A comparison of mean nearest-neighbour distance, density and formation energy across crystals that contain carbon

The following table lists 13 crystals that contain carbon together with their mean nearest-neighbour distance, density and formation energy, values that were obtained from rev-vdW-DF2 calculations carried out in VASP 6.6.1. Unlike the other columns, the mean atomic mass is not calculated but simply follows from the formula of each crystal.

| crystal | structure | mean nearest-neighbour distance (Å) | density (g/cm³) | formation energy (eV/atom) | mean atomic mass (u) |
|---|---|---|---|---|---|
| SiPb6C3 | R3m | 2.351 | 9.64 | 0.7019 | 131 |
| SnPbC2 | P3m1 | 2.111 | 7.98 | 1.1798 | 87 |
| Zr3Ta3Ge2C4 | P3m1 | 2.174 | 7.98 | -0.0392 | 84 |
| GePbCO | P3m1 | 2.064 | 7.87 | -0.0949 | 77 |
| SiPbC2 | P-3m1 | 2.001 | 7.41 | 1.0461 | 65 |
| Hf2Si3GeC4 | R3m | 2.006 | 6.83 | -0.0744 | 56 |
| V2GaC | R3m | 2.182 | 6.45 | -0.5497 | 46 |
| BeSnTeC | R3m | 2.109 | 6.14 | 0.6308 | 67 |
| SiGeSn3C3 | P3m1 | 2.048 | 5.93 | 0.4286 | 62 |
| NbSiC2 | P6_3mc | 1.962 | 4.89 | 0.0924 | 36 |
| Si2SnC | R3m | 2.107 | 4.55 | 0.2406 | 47 |
| Si2SnC3 | Imm2 | 1.836 | 4.09 | 0.5675 | 35 |
| Si5GeC4 | P3m1 | 1.944 | 3.45 | -0.0293 | 26 |

Within this set, SiPb6C3 has the largest mean nearest-neighbour distance, at 2.351 Å, whereas Si2SnC3 has the smallest mean nearest-neighbour distance, at 1.836 Å. On the whole, crystals with a larger mean nearest-neighbour distance also tend to have a higher mean atomic mass, although the tendency is not without exceptions. V2GaC runs against this tendency: its mean nearest-neighbour distance of 2.182 Å is larger than that of GePbCO (2.064 Å), yet its mean atomic mass, 46 u, is lower than the 77 u found for GePbCO.